## Crystals that contain hafnium: volume per atom and density

Below are 10 crystals that contain hafnium with their volume per atom and density, all calculated with PBE using CP2K.

```
crystal             volume per atom (Å³)  density (g/cm³)
Hf6CoBi2 (P-62m)                    21.7            13.14
HfTiSi2Ge2 (P2)                     16.3             7.26
HfTi3Si4 (Pmmm)                     15.5             5.83
ZrHfPb2O6 (Fm-3m)                   14.5             8.91
MgHfCu2O4 (P-3m1)                   13.3             6.15
Ca2HfGeO6 (P4/mmm)                  12.4             5.72
HfSnO4 (R-3m)                       11.3             8.87
ZrHfNb2MoN5 (Imm2)                  11.1             9.28
HfTi2C3 (C2/m)                      10.9             7.87
HfH2 (fluorite)                      8.7            11.43
```

No clear link between volume per atom and density appears in these data. Density is the mean atomic mass divided by the volume per atom. With the mass in u and the volume in Å³, multiplying by 1.6605 gives g/cm³. At 21.7 Å³, the volume per atom of Hf6CoBi2 is the largest. At 8.7 Å³, that of HfH2 is the smallest.